## Crystals that contain indium and their density, Debye temperature and Poisson's ratio

This table holds the density, Debye temperature and Poisson's ratio of 9 crystals that contain indium. The numbers come from r2SCAN+SOC calculations run in the unnamed plane-wave code. These calculations do not show whether all of these crystals can be made. Some exist only on paper.

| crystal | structure | density (g/cm³) | elastic Debye temperature (K) | Poisson's ratio |
|---|---|---|---|---|
| AlIn2Sb3 | P-3m1 | 6.5 | 186 | 0.36 |
| LuIn3 | Cu3Au type | 9.1 | 201 | 0.31 |
| GaInBiAs | R3m | 6.4 | 205 | 0.28 |
| LaIn3 | Cu3Au type | 7.4 | 225 | 0.26 |
| In4SbAsP2 | R3m | 5.2 | 252 | 0.29 |
| GaInSbAs | R3m | 5.5 | 257 | 0.26 |
| Ga3In2As5 | C2 | 5.4 | 303 | 0.25 |
| In4PN3 | P-43m | 6.2 | 344 | 0.33 |
| Y2Al5In | I4/mmm | 4.4 | 462 | 0.17 |

As a rule, a higher density comes with a lower Debye temperature. There may be exceptions. Not all crystals follow it. In4PN3 has a higher density than In4SbAsP2, 6.2 g/cm³ versus 5.2 g/cm³. Its Debye temperature, however, is higher: 344 K versus 252 K.